The calculations used PET-OMat-S as implemented in UPET. They were carried out for 6 crystals that contain palladium. The table gives the resulting elastic constant C13, bulk modulus and elastic constant C11. Unlike the other columns, the mean atomic mass is fixed by the formula.

| crystal | structure | C13 (GPa) | bulk modulus (GPa) | mean atomic mass (u) | C11 (GPa) |
|---|---|---|---|---|---|
| Na4PdPtC4 | P-3m1 | 14.15 | 49 | 44.15 | 50.27 |
| CoNiPdWSi8 | R3m | 103.90 | 149 | 52.71 | 205.05 |
| Mn5Co4Pd | P4/mmm | 169.77 | 189 | 61.68 | 249.48 |
| Co4Pd | I4/mmm | 127.89 | 161 | 68.43 | 302.20 |
| NiPd2Sn | P4/mmm | 120.68 | 150 | 97.56 | 205.98 |
| LiPdPt6 | P4/mmm | 161.17 | 202 | 160.48 | 274.08 |

Sorted by elastic constant C11, the table starts with Na4PdPtC4 at 50.27 GPa. It ends with Co4Pd at 302.20 GPa. The table shows a tendency. A higher bulk modulus usually comes with a higher elastic constant C11.

Mn5Co4Pd does not fit this pattern when set beside Co4Pd. Its bulk modulus is higher, 189 GPa against 161 GPa. Its elastic constant C11 is lower, 249.48 GPa against 302.20 GPa. The 3 crystals that contain cobalt have a mean elastic constant C11 of 252.24 GPa. The others have a mean of 176.78 GPa.